The density of states near the Fermi level and mean nearest-neighbour distance of films that contain titanium, calculated

Calculated values of density of states near the Fermi level and mean nearest-neighbour distance follow for 12 films that contain titanium. Method: PBEsol. Program: VASP 6.6.1.

| crystal | crystal structure | film | DOS within 0.2 eV of the Fermi level (states/eV per atom) | mean nearest-neighbour distance (Å) |
|---|---|---|---|---|
| Ti3O5(001) | Cmcm | 14.9 Å | 0.504 | 1.8982 |
| TiWN2(11-20) | P-6m2 | 5.7 Å | 0.763 | 2.0416 |
| HfTiN2(11-20) | P-6m2 | 7.4 Å | 0.475 | 2.0568 |
| ZrTi4N5(001) | I4/m | 4.3 Å | 0.465 | 2.0733 |
| ZrHfTi2N4(100) | I4/mmm | 4.4 Å | 0.498 | 2.1098 |
| Hf2TiC2O(110) | I4/mmm | 6.8 Å | 0.311 | 2.1478 |
| Ti7S5O2(11-20) | – | 11 Å, O at the surface | 0.532 | 2.2837 |
| TiCoSi(100) | Pnma | 9.1 Å | 0.806 | 2.3158 |
| TiAl3Cu(11-20) | P3m1 | 6.2 Å | 0.782 | 2.5376 |
| TiGaSb(100) | Fdd2 | 6.6 Å | 0.916 | 2.6669 |
| Ti6AlPb(0001) | – | 10 Å, Al at the surface | 1.345 | 2.7469 |
| Zr3Ti(10-10) | – | 11 Å, Ti at the surface | 1.552 | 3.0022 |

Zr3Ti(10-10) has the highest density of states near the Fermi level in the table, at 1.552 states/eV per atom, and Hf2TiC2O(110) the lowest, at 0.311 states/eV per atom. Crystals with a larger mean nearest-neighbour distance mostly have a higher density of states near the Fermi level as well. One exception: Hf2TiC2O(110) has a larger mean nearest-neighbour distance than Ti3O5(001), 2.1478 Å against 1.8982 Å, but a lower density of states near the Fermi level, 0.311 states/eV per atom against 0.504 states/eV per atom. The 3 crystals that contain hafnium have a mean density of states near the Fermi level of 0.428 states/eV per atom. The others average 0.852 states/eV per atom.